For 16 films that contain tellurium, the table shows electron affinity, ionisation energy and band gap. These are results of HSE06 calculations run in VASP. Before these calculations, each structure was relaxed using LDA.

| crystal | crystal structure | film | electron affinity (eV) | ionisation energy (eV) | band gap (eV) |
|---|---|---|---|---|---|
| Y2Ni2SiTe(11-20) | R3m | 8.6 Å | 2.8 | 3.2 | 0.405 |
| Ge2SnTe2Se(11-20) | P3m1 | 6.2 Å | 4.1 | 4.7 | 0.605 |
| Ge5Te4S(010) | Cm | 8.1 Å | 3.9 | 4.9 | 0.993 |
| Bi3SbTe5Se(010) | Cm | 8.6 Å | 4.2 | 4.9 | 0.780 |
| InCuTe2(110) | I-42d | 8.7 Å | 3.6 | 5.1 | 1.564 |
| ScIn3Te4(100) | I-42m | 12.4 Å | 4.5 | 5.2 | 0.727 |
| Sb4Te3S3(010) | C2/m | 8.1 Å | 3.9 | 5.2 | 1.319 |
| HgZnTe2(11-20) | R3m | 8.8 Å | 3.6 | 5.5 | 1.896 |
| ZnTe(110) | zinc blende | 6.4 Å | 3.5 | 5.6 | 2.128 |
| Hg3TeS2(11-20) | P3m1 | 8.5 Å | 4.2 | 5.7 | 1.448 |
| ScIn3Te2Se2(100) | – | 8 Å, Se at the surface | 4.5 | 5.7 | 1.217 |
| Cd3Te2Se(11-20) | P3m1 | 8.9 Å | 3.6 | 5.9 | 2.274 |
| ScIn3Te2S2(100) | – | 8 Å, S at the surface | 4.6 | 5.9 | 1.286 |
| CdHgTeS(11-20) | P3m1 | 8.7 Å | 4.0 | 5.9 | 1.918 |
| Cd2TeS(11-20) | P3m1 | 8.6 Å | 3.6 | 6.1 | 2.474 |
| Zn5Be15Te2S18(11-20) | – | 9 Å, Te at the surface | 3.3 | 6.6 | 3.328 |

Zn5Be15Te2S18(11-20) has the largest band gap in the table, at 3.328 eV, and Y2Ni2SiTe(11-20) the smallest, at 0.405 eV. The tendency is for the band gap to be larger in crystals whose ionisation energy is higher. One exception: ScIn3Te2Se2(100) has a higher ionisation energy than InCuTe2(110), 5.7 eV against 5.1 eV, but a smaller band gap, 1.217 eV against 1.564 eV. A further exception is ScIn3Te2S2(100) against HgZnTe2(11-20). Its ionisation energy is higher, 5.9 eV to 5.5 eV, but its band gap, 1.286 eV, is smaller than the 1.896 eV of HgZnTe2(11-20). Among the crystals, the 3 that contain zinc average 2.451 eV in band gap. The others average 1.308 eV.